### Point defects in crystals that contain tellurium, calculated maximum gap near the Fermi level and change in volume per atom

This entry records maximum gap near the Fermi level and change in volume per atom for 15 point defects in crystals that contain tellurium. None of the values are measured: each comes from a PBEsol calculation in VASP.

```
crystal    crystal structure                                                                defect  max. gap near the Fermi level (eV)  change in volume (%)
CdTe             zinc blende                                                              6.25% Si                               0.517                -1.874
Li2Te           antifluorite                                                              6.25% As                               2.158                -1.445
ZnGaInTe4                I-4                                            Li-doped, cell of 35 atoms                               0.953                -0.485
SnPb4Te5                R-3m                                            Bi-doped, cell of 30 atoms                               0.290                -0.209
Cd4Te3Se                Amm2                                                              6.25% Ga                               0.384                -0.189
AlCuTeS           I2_12_12_1                                            Si-doped, cell of 32 atoms                               0.243                 0.093
ZnCdTe2                 P3m1  Al-doped, +1.5% biaxial strain in the (0001) plane, cell of 36 atoms                               0.649                 0.102
MgZnTe2                 P3m1                                            Cl-doped, cell of 36 atoms                               1.276                 0.105
BeTe                wurtzite                                                              5.56% Bi                               1.773                 0.174
ZnTe             zinc blende                                            Bi-doped, cell of 32 atoms                               0.992                 0.289
LaAlTe3                I-4m2                                            Sr-doped, cell of 25 atoms                               0.223                 0.805
Cd3TeO6               P2_1/c                                                              8.33% In                               0.522                 0.964
Mg3Te2Se                C2/m                                                                25% Cl                               0.549                 1.403
Y2TeO2                I4/mmm                                                                10% Pb                               1.227                 2.671
Cd2TeSe               Pmn2_1                                                                 25% I                               0.403                 3.126
```

- For change in volume per atom, the extremes are Cd2TeSe with 25% I at 3.126 % and CdTe with 6.25% Si at -1.874 %, the former being the largest and the latter the smallest in the set.
- Sorting by maximum gap near the Fermi level does not bring the change in volume per atom into any recognisable order here.
- Averaged over the 3 crystals that contain selenium, the change in volume per atom is 1.447 %. For the remainder the average is 0.099 %.